Results for crystals of three elements: minimum direct gaps

This table holds calculated minimum direct gaps for 11 crystals of three elements. The calculations used rSCAN and were run in GPAW 26.7.0. Before these calculations, all structures had been relaxed with PBEsol. The mean atomic mass is not a calculated result. It follows from the formula.

```
crystal	structure	mean atomic mass (u)	minimum direct gap (eV)
Al2CoO4	spinel	25.3	2.42
AgHF2	R-3m	36.7	1.91
LiCoO2	P6_3mc	24.5	1.90
KS3Cl	R3m	34.1	1.77
CuAgO	Cmcm	62.5	1.32
Al3InSb4	P-43m	85.4	1.22
RhAgO2	R-3m	60.7	1.09
InAlSb2	P-4m2	96.3	1.00
KSnSb	P6_3mc	93.2	0.68
BaCu2S2	I4/mmm	65.7	0.64
Ga3InAs4	Cm	78.0	0.42
```

Al2CoO4 has the largest minimum direct gap in the table, at 2.42 eV. Ga3InAs4 has the smallest, at 0.42 eV. In most cases, the crystal with the larger minimum direct gap has the lower mean atomic mass. InAlSb2 and Ga3InAs4 go against this tendency. InAlSb2 has the larger minimum direct gap of the two (1.00 eV against 0.42 eV). Yet its mean atomic mass is higher: 96.3 u against 78.0 u. Al3InSb4 and BaCu2S2 also break the trend. The minimum direct gap is larger for Al3InSb4: 1.22 eV against 0.64 eV. The mean atomic mass of Al3InSb4 is nevertheless higher than that of BaCu2S2, at 85.4 u against 65.7 u. The 4 crystals that contain oxygen have a mean minimum direct gap of 1.68 eV. The others have a mean of 1.09 eV.